# Bulk modulus, volume per atom and transverse speed of sound of crystals of three elements, calculated values

Here are the calculated bulk modulus, volume per atom and transverse speed of sound for 9 crystals of three elements, obtained with PET-OMat-S in UPET.

```
crystal    structure  bulk modulus (GPa)  volume per atom (Å³)  transverse speed of sound (km/s)
B3P2N           Imm2              191.20                 9.662                               7.7
TaNb3P4         Pmm2              189.96                16.137                               4.0
NiAs2O6        P-31m              144.27                10.223                               3.7
MnFe2Co          R3m              119.75                10.357                               3.5
IrRu3Si4          Pm              219.23                13.732                               3.4
Mg5Cd2Se7       Immm               60.69                21.784                               2.7
In2AsP         P-4m2               52.68                28.017                               2.4
MgSnTe2         R-3m               42.31                29.918                               2.1
W6Si2Ge        P-62m              246.62                15.146                               1.9
```

The volume per atom ranges from 9.662 Å³ for B3P2N to 29.918 Å³ for MgSnTe2. The volume per atom and the transverse speed of sound mostly run opposite: where the volume per atom is larger, the transverse speed of sound tends to be lower. Not every pair follows the tendency. TaNb3P4 has a larger volume per atom than MnFe2Co (16.137 Å³ against 10.357 Å³), yet its transverse speed of sound of 4.0 km/s is higher than the 3.5 km/s of MnFe2Co. Mg5Cd2Se7 and W6Si2Ge do not fit the tendency either. With 21.784 Å³, the volume per atom of Mg5Cd2Se7 is larger than the 15.146 Å³ of W6Si2Ge, but the transverse speed of sound of Mg5Cd2Se7 is higher, at 2.7 km/s against 1.9 km/s.